This table lists the formation energy and mean nearest-neighbour distance of 17 crystals that contain germanium, which I calculated with rev-vdW-DF2 in Quantum ESPRESSO. The mean atomic mass follows from the chemical formula alone, so it is not a computed result.

| crystal | formation energy (eV/atom) | mean atomic mass (u) | mean nearest-neighbour distance (Å) |
|---|---|---|---|
| GeSiC2 (Amm2) | 0.549 | 31 | 1.8117 |
| Si4Ge2SnC3 (R3m) | 0.094 | 41 | 2.1013 |
| Si4Ge2PbC3 (R3m) | 0.123 | 50 | 2.1144 |
| Sc2GeTe2S2 (R3m) | -0.551 | 69 | 2.6363 |
| Ge8Te3SeS4 (Cm) | -0.222 | 73 | 2.5478 |
| AlGe2SbSe5 (P3m1) | -0.399 | 77 | 2.7040 |
| ScGeSbSe4 (R3m) | -0.762 | 79 | 2.7014 |
| In4GeC2 (R3m) | 0.797 | 79 | 2.4348 |
| Sc2GeSb2Se7 (P-3m1) | -0.859 | 80 | 2.7522 |
| SiGePbC (P3m1) | 0.744 | 80 | 2.2303 |
| Ge4Te2SeS (Cm) | -0.173 | 82 | 2.6013 |
| GaGe2BiSe5 (P3m1) | -0.300 | 91 | 2.7508 |
| Al2Ge2Te5 (P-3m1) | -0.247 | 93 | 2.8573 |
| GeTe (wurtzite) | 0.071 | 100 | 2.8179 |
| Ge2Sb4Te5Se3 (Cm) | -0.153 | 108 | 2.8884 |
| SiGe2PbTe5 (P3m1) | -0.069 | 113 | 2.8756 |
| InGe2SbTe5 (P-3m1) | -0.135 | 113 | 2.9325 |

The mean nearest-neighbour distance ranges from 1.8117 Å for GeSiC2 up to 2.9325 Å for InGe2SbTe5. Crystals with a higher mean atomic mass mostly have a larger mean nearest-neighbour distance as well. SiGePbC has a higher mean atomic mass than Sc2GeTe2S2 (80 u against 69 u), yet its mean nearest-neighbour distance is smaller (2.2303 Å against 2.6363 Å). These results do not establish that all of the crystals can be produced. Some of them have so far only been described on paper.